We take 10 films that contain gallium and compare their ionisation energy, electron affinity and band gap, calculated with PBE+D3(BJ) using GPAW 26.7.0. We used structures already relaxed with PBEsol and did not relax them again.

```
crystal           crystal structure   film  ionisation energy (eV)  electron affinity (eV)  band gap (eV)
GaIn2AsN2(11-20)               P3m1  7.2 Å                   4.636                   4.340            0.3
GaSb(11-20)                wurtzite  6.5 Å                   4.763                   4.241            0.5
AlGa2BAs4(11-20)               P3m1  9.6 Å                   4.984                   4.110            0.9
GaIn2P3(100)                  I-4m2  6.1 Å                   5.162                   4.744            0.4
GaTlAsP(11-20)                  R3m  4.1 Å                   5.172                   3.941            1.2
GaInN2(11-20)                  P3m1  5.0 Å                   5.277                   4.626            0.7
GaAgTeSe(11-20)                P3m1  5.8 Å                   5.301                   4.293            1.0
AlGaInP3(010)                  Imm2  7.9 Å                   5.381                   4.161            1.2
GaInO3(100)                    C2/m  6.4 Å                   6.836                   4.882            2.0
Al3GaO6(11-20)                  R-3  7.3 Å                   7.302                   4.298            3.0
```

The band gap spans from GaIn2AsN2(11-20), at 0.3 eV, to Al3GaO6(11-20), at 3.0 eV. On the whole, the crystals with a higher ionisation energy are also the ones with a larger band gap. The trend fails for GaAgTeSe(11-20) and GaTlAsP(11-20). GaAgTeSe(11-20) leads in ionisation energy, 5.301 eV to 5.172 eV, and yet its band gap of 1.0 eV is smaller than the 1.2 eV of GaTlAsP(11-20). The 3 crystals that contain aluminium have a mean band gap of 1.7 eV. For the others it is 0.9 eV.